### Outward shift of the neighbours and maximum shift of a host atom of point defects in crystals that contain ruthenium

Using VASP 6.6.1 with r2SCAN, we calculated the outward shift of the neighbours and maximum shift of a host atom for 12 point defects in crystals that contain ruthenium. The table shows what came out.

```
crystal     crystal structure                                                             defect  mean outward shift of neighbours (Å)  max. shift of a host atom (Å)
TaRu3              Cu3Au type                                       Ru vacancy, cell of 31 atoms                                 -0.02                           0.03
Al4NiRhRu2               Pmm2  Ni-on-Al antisite (next to 6 Al, 2 Rh and 6 Ru), cell of 32 atoms                                 -0.02                           0.04
RuSe2                    Pa-3                                Ru-on-Se antisite, cell of 24 atoms                                 -0.04                           0.06
RuGe                CsCl type                                Ge-on-Ru antisite, cell of 32 atoms                                  0.07                           0.07
Al4CuRu                  I422                                       Cu vacancy, cell of 23 atoms                                 -0.02                           0.07
Ru2B3                P6_3/mmc                                       Ru vacancy, cell of 39 atoms                                 -0.07                           0.10
RuP2                     Pnnm                                 Ru-on-P antisite, cell of 24 atoms                                  0.08                           0.15
CaRu2O6                 P-31m                                        O vacancy, cell of 26 atoms                                 -0.06                           0.16
RuSb2                    Pnnm                                Ru-on-Sb antisite, cell of 24 atoms                                 -0.14                           0.22
TiRuO4                P-42_1m                                       Ti vacancy, cell of 23 atoms                                  0.16                           0.25
PdRuSi4                  R-3m                         Si vacancy (4-fold site), cell of 23 atoms                                  0.01                           0.52
RuC2                     Pmmn                                        C vacancy, cell of 23 atoms                                  0.05                           1.11
```

The C vacancy in RuC2 has the largest maximum shift of a host atom here, 1.11 Å, while the Ru vacancy in TaRu3 has the smallest maximum shift of a host atom, 0.03 Å. We see no clear link between the outward shift of the neighbours and the maximum shift of a host atom among these crystals.